## A table of densities of states near the Fermi level for crystals that contain niobium

We begin with a table of 11 crystals that contain niobium and their densities of states near the Fermi level. The values come from calculations with PBEsol, carried out in PySCF 2.15.1. Before these calculations, the structures had been relaxed with another method, r2SCAN. Unlike the other columns, the mean atomic mass does not come from the calculations but from the formula of each crystal.

```json
[
  {"crystal": "Nb3Ru4Mo", "structure": "Pmmm", "mean atomic mass (u)": 97, "DOS within 0.2 eV of the Fermi level (states/eV per atom)": 1.113},
  {"crystal": "Ta3NbRu4", "structure": "Pmmm", "mean atomic mass (u)": 130, "DOS within 0.2 eV of the Fermi level (states/eV per atom)": 0.845},
  {"crystal": "NbMo", "structure": "Cmm2", "mean atomic mass (u)": 94, "DOS within 0.2 eV of the Fermi level (states/eV per atom)": 0.653},
  {"crystal": "NbMo3", "structure": "Cmmm", "mean atomic mass (u)": 95, "DOS within 0.2 eV of the Fermi level (states/eV per atom)": 0.500},
  {"crystal": "TaNb3Si3Ge", "structure": "Pm", "mean atomic mass (u)": 77, "DOS within 0.2 eV of the Fermi level (states/eV per atom)": 0.393},
  {"crystal": "NbSi2", "structure": "P6_422", "mean atomic mass (u)": 50, "DOS within 0.2 eV of the Fermi level (states/eV per atom)": 0.370},
  {"crystal": "NbN", "structure": "wurtzite", "mean atomic mass (u)": 53, "DOS within 0.2 eV of the Fermi level (states/eV per atom)": 0.299},
  {"crystal": "Sr2NbFeO6", "structure": "P4/mmm", "mean atomic mass (u)": 42, "DOS within 0.2 eV of the Fermi level (states/eV per atom)": 0.244},
  {"crystal": "Nb4AsP3", "structure": "Pmm2", "mean atomic mass (u)": 67, "DOS within 0.2 eV of the Fermi level (states/eV per atom)": 0.161},
  {"crystal": "NbN", "structure": "WC type", "mean atomic mass (u)": 53, "DOS within 0.2 eV of the Fermi level (states/eV per atom)": 0.123},
  {"crystal": "TaNbP2", "structure": "Pmm2", "mean atomic mass (u)": 84, "DOS within 0.2 eV of the Fermi level (states/eV per atom)": 0.108}
]
```

- Crystals with a higher mean atomic mass tend to have a higher density of states near the Fermi level as well.
- An exception is TaNbP2. Its mean atomic mass (84 u) is higher than that of NbSi2 (50 u), while its density of states near the Fermi level (0.108 states/eV per atom) is lower than that of NbSi2 (0.370 states/eV per atom).
- The 3 crystals that contain molybdenum have a mean density of states near the Fermi level of 0.755 states/eV per atom, while the others average 0.318 states/eV per atom.
- Among the crystals in the table, Nb3Ru4Mo has the highest density of states near the Fermi level (1.113 states/eV per atom), and TaNbP2 has the lowest density of states near the Fermi level (0.108 states/eV per atom).